Calculated values, PBEsol in the unnamed plane-wave code: bulk modulus, band gap and longitudinal speed of sound for 13 crystals that contain selenium, one row per crystal. Measured band gaps are usually larger than what PBEsol gives. I should keep in mind that some of these crystals are only hypothetical. The calculations say nothing about whether they can be made.

| crystal | bulk modulus (GPa) | band gap (eV) | longitudinal speed of sound (km/s) |
|---|---|---|---|
| MgCr4CdSe8 (F-43m) | 74.27 | 0.4 | 4.5 |
| MgCd3Te2Se2 (P3m1) | 44.09 | 0.5 | 3.4 |
| In4Se5S (P1) | 23.78 | 1.0 | 2.8 |
| CdSnSeS (R3m) | 65.95 | 0.0 | 4.0 |
| NaAsSe2 (R-3m) | 44.88 | 0.7 | 4.2 |
| La2HSe2F (P-6m2) | 83.01 | 1.6 | 4.8 |
| BeCd2Se3 (Cc) | 59.00 | 1.2 | 4.0 |
| ZnHg3Se4 (Cm) | 52.06 | 0.0 | 3.1 |
| Zn2Cd2Te3Se (C2) | 48.26 | 0.8 | 3.6 |
| Nb3Se4 (P6_3/m) | 85.16 | 0.0 | 4.8 |
| InCuSeS (C2) | 65.27 | 0.0 | 4.2 |
| Al2CuAsSe2 (I-4m2) | 72.90 | 0.7 | 5.1 |
| LiGa2AgSe4 (I-4) | 47.65 | 1.2 | 3.8 |

Where the longitudinal speed of sound is higher, the bulk modulus is usually higher too. The rule is not strict. Compare NaAsSe2 and ZnHg3Se4. The longitudinal speed of sound of NaAsSe2 is higher (4.2 km/s against 3.1 km/s), and still its bulk modulus is lower (44.88 GPa against 52.06 GPa). The bulk modulus of Nb3Se4, 85.16 GPa, is the highest bulk modulus here, while that of In4Se5S, 23.78 GPa, is the lowest bulk modulus.